### Lead-doped crystals: maximum gap near the Fermi level and substitution energy

Below are the maximum gap near the Fermi level and substitution energy of 16 lead-doped crystals, all computed with r2SCAN using VASP.

```
crystal    crystal structure                      defect  max. gap near the Fermi level (eV)  substitution energy (eV)
Sc3AlN4                 R-3m  Pb-doped, cell of 32 atoms                               0.881                       8.0
LaCrO3                  R-3c  Pb-doped, cell of 40 atoms                               2.267                       7.2
GaInN2                 I-42d  Pb-doped, cell of 32 atoms                               0.375                       3.6
Ba3MoO6                 C2/m  Pb-doped, cell of 40 atoms                               1.700                       3.6
SrYCuSe3                Cmcm  Pb-doped, cell of 36 atoms                               1.177                       3.1
Al4Ga3P7                 R3m  Pb-doped, cell of 42 atoms                               1.142                       2.4
AlGa2As3                P3m1  Pb-doped, cell of 24 atoms                               0.464                       2.0
AlAgTe2                I-42d  Pb-doped, cell of 32 atoms                               1.198                       1.8
GaIn2AsP2                 Cm  Pb-doped, cell of 36 atoms                               0.372                       1.7
TlCl               rock salt  Pb-doped, cell of 32 atoms                               2.527                       1.5
InCuSe2                P-4m2  Pb-doped, cell of 32 atoms                               0.443                       1.2
AlIn2Sb3               I-4m2  Pb-doped, cell of 30 atoms                               0.231                       1.0
CdGeP2                 I-42d  Pb-doped, cell of 32 atoms                               0.986                       0.9
Ba2TaBiO6                R-3  Pb-doped, cell of 40 atoms                               1.734                       0.8
CdTe             zinc blende  Pb-doped, cell of 32 atoms                               0.990                       0.8
AlAgHg2S4              I-42m  Pb-doped, cell of 40 atoms                               0.916                       0.6
```

No clear trend connects substitution energy with maximum gap near the Fermi level in this table. The maximum gap near the Fermi level ranges from 0.231 eV for Pb-doped AlIn2Sb3 to 2.527 eV for Pb-doped TlCl. The energies given are for neutral defects whose atoms are exchanged with the pure elements.